Crystals of space group C2/m that contain carbon: density and volume per atom

The table below gives the density and volume per atom of 9 crystals of space group C2/m that contain carbon, calculated with r2SCAN in GPAW 26.7.0. The column for mean atomic mass needs no calculation, since the formula determines it.

| crystal | mean atomic mass (u) | density (g/cm³) | volume per atom (Å³) |
|---|---|---|---|
| Ta3W2C5 | 97.1 | 14.9 | 10.848 |
| Nb2CN | 53.0 | 8.0 | 11.033 |
| W6C5 | 105.7 | 16.1 | 10.930 |
| Ta3Nb2C5 | 78.9 | 11.7 | 11.159 |
| Ta5MoC6 | 89.4 | 13.5 | 11.007 |
| Ta6C5 | 104.2 | 14.4 | 11.995 |
| Ta5NbC6 | 89.1 | 13.3 | 11.133 |
| Mo6C5 | 57.8 | 8.4 | 11.400 |
| Cr6C5 | 33.8 | 6.1 | 9.200 |

In this table, the volume per atom and the mean atomic mass show no clear relation to each other. Consider Cr6C5 9.200 Å³, Mo6C5 11.400 Å³, W6C5 10.930 Å³. A single element moves down its group, yet the volume per atom does not change in one direction only.